**Sheets that contain selenium and their ionisation energy and electron affinity**

For 10 sheets that contain selenium, the ionisation energy and electron affinity were calculated with LDA, using Quantum ESPRESSO, and the results are collected in the following table. The crystal structures had been relaxed with rev-vdW-DF2 before these calculations.

| crystal | form | ionisation energy (eV) | electron affinity (eV) |
|---|---|---|---|
| B2SeC | 4 layers | 4.1 | 4.019 |
| PbSe | 4 layers | 4.7 | 3.906 |
| GeSe | 2 layers | 4.8 | 3.854 |
| WTeSe | 2 layers | 5.0 | 3.908 |
| GeSb2Te3Se | single layer | 5.3 | 4.985 |
| PdSeO3 | 2 layers | 5.4 | 4.450 |
| MgIn2Se4 | 2 layers | 5.5 | 5.186 |
| MoTeSe | 2 layers | 5.7 | 4.661 |
| Ti2Tl2AsPSe10 | 2 layers | 5.9 | 5.101 |
| Sc2Ge2Se5 | 2 layers | 6.0 | 5.219 |

Of the crystals listed, Sc2Ge2Se5 has the highest ionisation energy, 6.0 eV, and B2SeC the lowest, 4.1 eV. On the whole, the crystals with the higher ionisation energy are also those with the larger electron affinity. Not every pair follows this pattern. For GeSe the ionisation energy is 4.8 eV and for B2SeC it is 4.1 eV, so GeSe has the higher ionisation energy, yet the electron affinity of GeSe, 3.854 eV, is smaller than the 4.019 eV of B2SeC.